Crystals that contain sodium: calculated band gap and mean nearest-neighbour distance

For 16 crystals that contain sodium, the band gap and mean nearest-neighbour distance given in the table were obtained from PBEsol calculations performed with Quantum ESPRESSO. Unlike the other columns, the mean atomic mass was obtained from the formula rather than from the calculations.

| crystal | structure | band gap (eV) | mean atomic mass (u) | mean nearest-neighbour distance (Å) |
|---|---|---|---|---|
| NaPb | CsCl type | 0.00 | 115 | 3.28 |
| KNaHgTe2 | P-4m2 | 0.00 | 104 | 3.07 |
| NaTlSe2 | I-4m2 | 0.00 | 96 | 2.94 |
| Na2Mn2BiAs | P4mm | 0.00 | 73 | 2.77 |
| RbNaBr2 | P4/mmm | 3.67 | 67 | 3.25 |
| Na2IBr | P4/mmm | 3.73 | 63 | 3.09 |
| NaSr2AsCl2 | P-6m2 | 0.16 | 57 | 3.00 |
| KNa3Br4 | Pm-3m | 3.91 | 53 | 3.06 |
| NaCu2 | cubic Laves | 0.00 | 50 | 2.65 |
| Na3Sb | I4/mmm | 0.47 | 48 | 3.23 |
| NaIO3 | P2_13 | 3.82 | 40 | 1.95 |
| NaZnHCl2 | Pmmm | 2.18 | 32 | 2.29 |
| NaSeCN | R3m | 3.08 | 32 | 1.69 |
| Na3Cl2F | I4/mmm | 4.86 | 26 | 2.49 |
| NaAlO2 | Fd-3m | 1.44 | 20 | 2.12 |
| Na2LiF4 | spinel | 0.00 | 18 | 2.01 |

A larger mean nearest-neighbour distance is mostly found in crystals whose mean atomic mass is also higher. This trend does not hold for every pair, however. Of Na2Mn2BiAs and Na3Sb, Na2Mn2BiAs has the higher mean atomic mass (73 u against 48 u), yet its mean nearest-neighbour distance (2.77 Å) is smaller than that of Na3Sb (3.23 Å). Among the crystals in the table, NaPb has the largest mean nearest-neighbour distance (3.28 Å), whereas NaSeCN has the smallest (1.69 Å).